# Band gap, volume per atom and lattice parameter c across crystals with the wurtzite structure

Here are band gap, volume per atom and lattice parameter c for 9 crystals with the wurtzite structure. None of these are measured. They were calculated with revPBE+D3(BJ) in CP2K.

| crystal | band gap (eV) | volume per atom (Å³) | c (Å) |
|---|---|---|---|
| HgSe | 0.0 | 29.35 | 7.155 |
| InSb | 0.0 | 34.80 | 7.593 |
| InN | 0.0 | 15.88 | 5.770 |
| ZnSe | 1.5 | 22.43 | 6.549 |
| ZnTe | 1.4 | 27.90 | 7.052 |
| CdSe | 0.7 | 28.39 | 7.062 |
| CdS | 1.3 | 24.97 | 6.740 |
| BAs | 1.2 | 13.25 | 5.517 |
| CdO | 0.0 | 16.79 | 5.734 |

As a rule, a larger volume per atom comes with a larger lattice parameter c. The rule is not strict. CdO and InN are one exception. The volume per atom of CdO is larger (16.79 Å³ against 15.88 Å³). But its lattice parameter c is smaller (5.734 Å against 5.770 Å). Now a series with one element going down a group: CdO 5.734 Å, CdS 6.740 Å, CdSe 7.062 Å. The lattice parameter c rises at each step. InSb has the largest lattice parameter c, at 7.593 Å. BAs has the smallest, at 5.517 Å.